## Data on crystals that contain hafnium: formation energy and mean nearest-neighbour distance

The formation energy and mean nearest-neighbour distance of the 10 crystals that contain hafnium in the following table are calculated values, obtained with PBE+D3(BJ) as implemented in VASP 6.6.1. Unlike the other columns, the mean atomic mass is derived from the formula rather than calculated.

```
crystal      structure  formation energy (eV/atom)  mean atomic mass (u)  mean nearest-neighbour distance (Å)
Zr2HfSnTe8        P2/m                       -0.64                   125                               2.8799
Hf2Sn2Te5S3         Pm                       -0.64                   111                               2.6859
HfSnSeS3            Cm                       -0.99                    79                               2.5702
Hf3V2Se10        P-3m1                       -1.03                    95                               2.5987
HfSe2             Pa-3                       -1.05                   112                               2.6768
ZrHfTiSe6           Cm                       -1.25                    88                               2.6090
HfVS4             P2/c                       -1.26                    60                               2.3984
ZrHf3Se8          P2/m                       -1.34                   105                               2.6672
Hf2VS6           P-3m1                       -1.39                    67                               2.4801
Hf4TiS10          C2/m                       -1.63                    72                               2.4956
```

The mean nearest-neighbour distance and the mean atomic mass tend to rise together: where the mean nearest-neighbour distance is larger, the mean atomic mass is mostly higher too. The tendency does not hold for every pair. Hf2Sn2Te5S3 has the larger mean nearest-neighbour distance (2.6859 Å against 2.6768 Å for HfSe2), yet its mean atomic mass of 111 u is lower than that of HfSe2, at 112 u. The mean nearest-neighbour distance ranges from 2.3984 Å for HfVS4 up to 2.8799 Å for Zr2HfSnTe8.

The calculations do not establish that each of these crystals can be made, and some of them have so far existed only on paper.